Using the unnamed code at the r2SCAN level, I obtained the maximum zone-centre phonon frequency without LO shift and volume per atom for 12 crystals of two elements, as tabulated below.

```json
[
  {"crystal": "Si11Ge", "structure": "R3", "max. phonon at Γ, no LO shift (cm⁻¹)": 508.87, "volume per atom (Å³)": 20.340},
  {"crystal": "Ge3N4", "structure": "P6_3/m", "max. phonon at Γ, no LO shift (cm⁻¹)": 916.45, "volume per atom (Å³)": 12.328},
  {"crystal": "V3Pt", "structure": "Pm-3n", "max. phonon at Γ, no LO shift (cm⁻¹)": 276.66, "volume per atom (Å³)": 13.682},
  {"crystal": "Cr2Tl", "structure": "I4/mmm", "max. phonon at Γ, no LO shift (cm⁻¹)": 341.92, "volume per atom (Å³)": 14.897},
  {"crystal": "CuSn4", "structure": "Ccce", "max. phonon at Γ, no LO shift (cm⁻¹)": 150.22, "volume per atom (Å³)": 23.970},
  {"crystal": "LiAg2", "structure": "CdI2 type", "max. phonon at Γ, no LO shift (cm⁻¹)": 341.35, "volume per atom (Å³)": 16.510},
  {"crystal": "Au3Bi", "structure": "Fm-3m", "max. phonon at Γ, no LO shift (cm⁻¹)": 72.36, "volume per atom (Å³)": 20.637},
  {"crystal": "Ba3P", "structure": "P6_3/mcm", "max. phonon at Γ, no LO shift (cm⁻¹)": 255.10, "volume per atom (Å³)": 59.030},
  {"crystal": "ZnAl", "structure": "P4/mmm", "max. phonon at Γ, no LO shift (cm⁻¹)": 198.11, "volume per atom (Å³)": 15.784},
  {"crystal": "FeSb2", "structure": "Pnnm", "max. phonon at Γ, no LO shift (cm⁻¹)": 288.33, "volume per atom (Å³)": 19.811},
  {"crystal": "SnB3", "structure": "R-3m", "max. phonon at Γ, no LO shift (cm⁻¹)": 759.65, "volume per atom (Å³)": 12.052},
  {"crystal": "La5Sn3", "structure": "P6_3/mcm", "max. phonon at Γ, no LO shift (cm⁻¹)": 133.93, "volume per atom (Å³)": 34.709}
]
```

A higher maximum zone-centre phonon frequency without LO shift mostly goes along with a smaller volume per atom in this set. An exception: Si11Ge has a higher maximum zone-centre phonon frequency without LO shift than V3Pt (508.87 cm⁻¹ against 276.66 cm⁻¹), yet its volume per atom of 20.340 Å³ is larger than the 13.682 Å³ of V3Pt. Of all entries, Ge3N4 has the highest maximum zone-centre phonon frequency without LO shift (916.45 cm⁻¹) and Au3Bi the lowest (72.36 cm⁻¹).